**Worked example: longitudinal speed of sound, Young's modulus and elastic constant C12 of crystals that contain bismuth**

We look at 17 crystals that contain bismuth. The table gives their longitudinal speed of sound, Young's modulus and elastic constant C12. The values were calculated in the unnamed plane-wave code with PBE.

| crystal | structure | longitudinal speed of sound (km/s) | Young's modulus (GPa) | C12 (GPa) |
|---|---|---|---|---|
| TlBiTe2 | R-3m | 2.59 | 42.9 | 14 |
| LaScAlBiO6 | R3 | 5.68 | 125.6 | 144 |
| Na3BiO4 | I-42m | 3.82 | 38.2 | 35 |
| LuScAlBiO6 | R3 | 5.68 | 175.3 | 134 |
| Nb3Bi | Pm-3n | 4.85 | 172.9 | 96 |
| LiBiTe2 | R-3m | 2.86 | 44.1 | 19 |
| La2Al3BiO9 | P-3m1 | 7.01 | 298.1 | 110 |
| LiSn2BiO6 | P4/mmm | 5.90 | 175.0 | 72 |
| KBa4Bi3O | I4/mcm | 2.71 | 37.1 | 10 |
| KBiO2 | R-3m | 4.24 | 93.5 | 45 |
| AlBiO3 | cubic perovskite | 6.28 | 286.0 | 127 |
| Bi5Sb3 | R3m | 2.52 | 41.4 | 25 |
| NaBi | P4/mmm | 2.72 | 38.2 | 11 |
| AlInBiAs | R3m | 3.60 | 58.0 | 28 |
| LuScPt2Bi2 | R3m | 3.55 | 106.3 | 68 |
| YBi | rock salt | 3.50 | 77.3 | 17 |
| RuBiO3 | R3c | 4.67 | 138.7 | 186 |

Crystals with a higher longitudinal speed of sound mostly have a higher Young's modulus as well. Compare Na3BiO4 and LiBiTe2. The longitudinal speed of sound is higher for Na3BiO4, 3.82 km/s against 2.86 km/s. Still, the Young's modulus of Na3BiO4 is lower, 38.2 GPa against 44.1 GPa. La2Al3BiO9 has the highest longitudinal speed of sound in the table, 7.01 km/s. The lowest longitudinal speed of sound belongs to Bi5Sb3, with 2.52 km/s.